What follows is a table of distance to the site's neighbours, maximum atomic spin moment and change in volume per atom for 10 point defects in crystals that contain platinum, all of it calculated with PBE in Quantum ESPRESSO.

| crystal | crystal structure | defect | mean distance to neighbours (Å) | max. spin moment of an atom (μB) | change in volume (%) |
|---|---|---|---|---|---|
| TiAlCoPt | Pmmm | 25% Sc | 2.7999 | 0.90 | 1.731 |
| AlPt3 | Cu3Au type | Fe-doped, cell of 32 atoms | 2.7624 | 3.43 | −0.061 |
| Pt | fcc | Co-doped, cell of 27 atoms | 2.7568 | 2.25 | −0.813 |
| Al4Cu2PtRu | Cmm2 | 25% Fe | 2.7020 | 2.83 | −1.154 |
| Fe3Pt | Cu3Au type | 16.7% Co | 2.6311 | 2.79 | −1.006 |
| Ni7Pt | Fm-3m | 14.3% Au | 2.5981 | 0.65 | 7.074 |
| Rb2PtS2 | Immm | 25% Au | 2.5416 | 0.28 | 1.778 |
| FeCo3Ni3Pt | P4mm | 16.7% Cu, −1.5% biaxial strain in the (001) plane | 2.5203 | 2.79 | 0.156 |
| BaPtSi | P2_13 | Fe-doped, cell of 24 atoms | 2.3463 | 2.04 | −0.417 |
| Pt3PO4F3 | R3 | 25% N | 1.7937 | 0.17 | −1.879 |

In this table I find no clear connection between the change in volume per atom and the maximum atomic spin moment. The changes in volume per atom range from −1.879 % for Pt3PO4F3 with 25% N up to 7.074 % for Ni7Pt with 14.3% Au.